Calculated volume per atom, formation energy and density for crystals that contain germanium

Listed here are 6 crystals that contain germanium together with their volume per atom, formation energy and density. The values were computed with WC in SIESTA. The mean atomic mass in the table is not a result of the calculations. It follows directly from the chemical formula.

| crystal | structure | volume per atom (Å³) | mean atomic mass (u) | formation energy (eV/atom) | density (g/cm³) |
|---|---|---|---|---|---|
| Pd4SiGe3 | Pm | 15.82 | 83.96 | -0.501 | 8.81 |
| HfTiSiGe | Pmma | 16.53 | 81.77 | -0.501 | 8.21 |
| TaGePbBiO6 | F-43m | 15.27 | 76.58 | -1.499 | 8.33 |
| Ti2SiGeO8 | Immm | 9.61 | 27.04 | -2.685 | 4.67 |
| ZrTiSiGe | Pmm2 | 16.71 | 59.95 | -0.581 | 5.96 |
| PdGe | Pnma | 16.15 | 89.53 | -0.476 | 9.20 |

Among these crystals the density is highest for PdGe (9.20 g/cm³) and lowest for Ti2SiGeO8 (4.67 g/cm³). A higher density mostly goes together with a higher mean atomic mass in this table.

One departure from this concerns TaGePbBiO6 and HfTiSiGe. Although the density of TaGePbBiO6 is higher, at 8.33 g/cm³ against 8.21 g/cm³, its mean atomic mass is lower, at 76.58 u against 81.77 u. The density follows from the mean atomic mass and the volume per atom: the first divided by the second, in u per Å³, and multiplied by 1.6605 to convert to g/cm³. The 3 crystals that contain titanium have a mean density of 6.28 g/cm³. The others have a mean of 8.78 g/cm³.